This table covers 7 crystals that contain hafnium. Its columns give the Debye temperature and Young's modulus, computed with HISS using the unnamed code.

```
crystal,structure,elastic Debye temperature (K),Young's modulus (GPa)
HfTi2C3,Immm,765.8,504.15
HfMnIrGe,F-43m,405.4,321.55
HfZn2SiO6,R3,625.8,306.99
HfVSn2O8,Immm,590.7,299.52
HfSnO4,Cmmm,535.5,292.24
HfTa2SiC4,P3m1,397.7,203.91
HfCdN2,P3m1,388.4,200.25
```

HfTi2C3 has the highest Young's modulus here, 504.15 GPa. HfCdN2 has the lowest, 200.25 GPa. Now compare the Young's modulus with the Debye temperature. Crystals whose Young's modulus is higher mostly have a higher Debye temperature too. This is a tendency, not a strict rule. Compare HfMnIrGe with HfVSn2O8. The Young's modulus is 321.55 GPa for HfMnIrGe and 299.52 GPa for HfVSn2O8. The Debye temperature is 405.4 K for HfMnIrGe and 590.7 K for HfVSn2O8. So here the trend breaks, since the Debye temperature of HfMnIrGe is lower.